Computed band gap, mean nearest-neighbour distance and density for a set of crystals that contain gallium

The table holds band gap, mean nearest-neighbour distance and density for 8 crystals that contain gallium. The values come from PBE calculations run in GPAW.

| crystal | band gap (eV) | mean nearest-neighbour distance (Å) | density (g/cm³) |
|---|---|---|---|
| AlGaSe3 (Cc) | 1.3 | 2.396 | 4.2 |
| Al2GaAs3 (I-4m2) | 1.1 | 2.485 | 4.1 |
| Al2Ga2As3P (P-4m2) | 1.0 | 2.456 | 4.0 |
| AlGa3InAs5 (Cm) | 0.2 | 2.506 | 4.8 |
| AlGaBiAs (Pmm2) | 0.0 | 2.593 | 5.6 |
| LiGa (Fd-3m) | 0.0 | 2.724 | 4.1 |
| SrAl3Ga (I-4m2) | 0.0 | 2.808 | 3.5 |
| YGa2 (P6/mmm) | 0.0 | 2.694 | 5.9 |

Mean nearest-neighbour distance and band gap tend to move in opposite directions in this table. An exception: Al2GaAs3, with mean nearest-neighbour distance 2.485 Å, has a band gap of 1.1 eV, while Al2Ga2As3P, with mean nearest-neighbour distance 2.456 Å, has 1.0 eV. So Al2GaAs3 has the larger mean nearest-neighbour distance, but its band gap is larger. Calculations with PBE usually give band gaps smaller than those measured. Whether each of these crystals can be made is not shown by such calculations. Some of them exist only on paper.